The mean nearest-neighbour distance and density of crystals of space group P4/nmm

Here the calculated mean nearest-neighbour distance and density are shown for 10 crystals of space group P4/nmm. The values come from HSE06 calculations carried out in the unnamed plane-wave code.

```
crystal  mean nearest-neighbour distance (Å)  density (g/cm³)
TaRuN                                 2.1142           13.887
Lu2BiP                                2.7356            8.509
InSb                                  2.9864            6.773
ZrTiCu                                2.7244            6.422
TaAlN                                 2.3253            9.211
NiPdGe                                2.3862            9.829
TaNbAl6                               2.7090            5.761
Cr4AlGa                               2.4270            6.920
Lu2BiN                                2.4510           10.798
TaCrN                                 2.1036           12.552
```

The mean nearest-neighbour distance ranges from 2.1036 Å for TaCrN to 2.9864 Å for InSb. In this table, a higher density mostly goes along with a smaller mean nearest-neighbour distance. This does not hold for Lu2BiP and TaNbAl6. Although Lu2BiP has the higher density of the two (8.509 g/cm³ against 5.761 g/cm³), its mean nearest-neighbour distance is larger, at 2.7356 Å against 2.7090 Å. A further exception concerns Lu2BiN and TaAlN. Lu2BiN has the higher density of the two (10.798 g/cm³ against 9.211 g/cm³), yet its mean nearest-neighbour distance of 2.4510 Å is larger than the 2.3253 Å of TaAlN.